**Computed band gap, density, volume per atom and formation energy across crystals of space group I4_1/amd**

The table below lists the band gap, density, volume per atom and formation energy of 7 crystals of space group I4_1/amd. All values were calculated with PBE in Quantum ESPRESSO 7.5. Band gaps calculated with PBE are usually smaller than measured ones.

| crystal | band gap (eV) | density (g/cm³) | volume per atom (Å³) | formation energy (eV/atom) |
|---|---|---|---|---|
| CaCrO4 | 2.3 | 3.1 | 14.137 | −2.409 |
| ScAsO4 | 3.5 | 4.2 | 12.050 | −2.170 |
| V2ZnO4 | 0.0 | 5.1 | 10.660 | −2.042 |
| BaCu2O2 | 1.4 | 5.8 | 17.070 | −1.338 |
| ScZn2 | 0.0 | 5.7 | 17.169 | −0.242 |
| TlReS4 | 0.8 | 4.6 | 31.507 | −0.237 |
| Cu2Te | 0.0 | 6.8 | 20.867 | 0.189 |

At 6.8 g/cm³, Cu2Te tops the table in density, while CaCrO4 sits at the bottom with 3.1 g/cm³. The formation energy mostly follows the density. Crystals whose density is higher generally show a higher formation energy. There are exceptions, BaCu2O2 among them. Its density (5.8 g/cm³) is higher than that of TlReS4 (4.6 g/cm³), while its formation energy (−1.338 eV/atom) is lower than that of TlReS4 (−0.237 eV/atom). If you separate out the 4 crystals that contain oxygen, their mean density comes to 4.5 g/cm³. The remaining crystals have a mean of 5.7 g/cm³. BaCu2O2 and ScZn2 are almost equal in density, at 5.8 g/cm³ and 5.7 g/cm³. In formation energy they are clearly apart, at −1.338 eV/atom and −0.242 eV/atom.